The table below lists the volume per atom, shear modulus and minimum optical phonon frequency of 8 crystals that contain germanium, which we calculate with MACE-MPA-0 in MACE.

| crystal | structure | volume per atom (Å³) | shear modulus (GPa) | min. optical phonon at Γ (cm⁻¹) |
|---|---|---|---|---|
| ScGe4Sn3 | Pm-3m | 23.7 | 11.9 | -58.9 |
| Co4Ni4Si5Ge3 | Pm | 12.4 | 75.7 | 111.8 |
| Y2GeSnO7 | Cm | 15.4 | 34.7 | 80.6 |
| Co3PtSiGe3 | Pm | 13.7 | 72.3 | 95.8 |
| ThCr2Ge2 | I4/mmm | 18.3 | 27.7 | 57.1 |
| Ge3C | P-6m2 | 18.3 | 29.5 | 49.3 |
| Ge2SeS | R-3m | 21.4 | 32.6 | -58.8 |
| Si9Ge | I-4 | 20.7 | 48.0 | 147.4 |

The minimum optical phonon frequency and the shear modulus largely go together: a higher minimum optical phonon frequency usually comes with a higher shear modulus. ThCr2Ge2 and Ge2SeS go against this tendency: ThCr2Ge2 has the higher minimum optical phonon frequency (57.1 cm⁻¹ against -58.8 cm⁻¹), yet its shear modulus is lower (27.7 GPa against 32.6 GPa).

Of the crystals in the table, 3 contain silicon. Their mean minimum optical phonon frequency is 118.3 cm⁻¹, that of the others 13.9 cm⁻¹. The minimum optical phonon frequency is highest for Si9Ge, at 147.4 cm⁻¹, and lowest for ScGe4Sn3, at -58.9 cm⁻¹. In the table, a negative frequency denotes an imaginary frequency, and an imaginary frequency shows that the structure is not stable in this form.